### Crystals of space group R-3m: elastic constant C44 and maximum zone-centre phonon frequency without LO shift

This entry collects 17 crystals of space group R-3m. For each one, the elastic constant C44 and maximum zone-centre phonon frequency without LO shift were calculated with PBEsol, and the runs were done in VASP.

```
crystal	C44 (GPa)	max. phonon at Γ, no LO shift (cm⁻¹)
LiAgH2	11.24	1704.7
LiIn3O2	1.00	831.7
YScAl2N4	123.62	709.1
CoPdO2	62.23	690.7
InCuO2	17.53	655.6
Y2ScAlN4	120.20	638.5
HgPbO2	4.02	620.6
ZrVN2	208.90	577.2
Ta2Al3Cu	126.86	551.3
Ta2Al3Pt	123.76	550.5
AlSbN2	39.87	523.1
LiPt2S3	4.13	356.4
GaCuSe2	1.56	320.8
KYSe2	25.20	211.0
NaInTe2	17.56	161.9
KNaI2	10.78	153.9
LaTlSe2	26.40	153.2
```

In this table the elastic constant C44 and the maximum zone-centre phonon frequency without LO shift show no clear relation to each other. The 4 crystals that contain nitrogen have a mean elastic constant C44 of 123.15 GPa. The others average 33.25 GPa.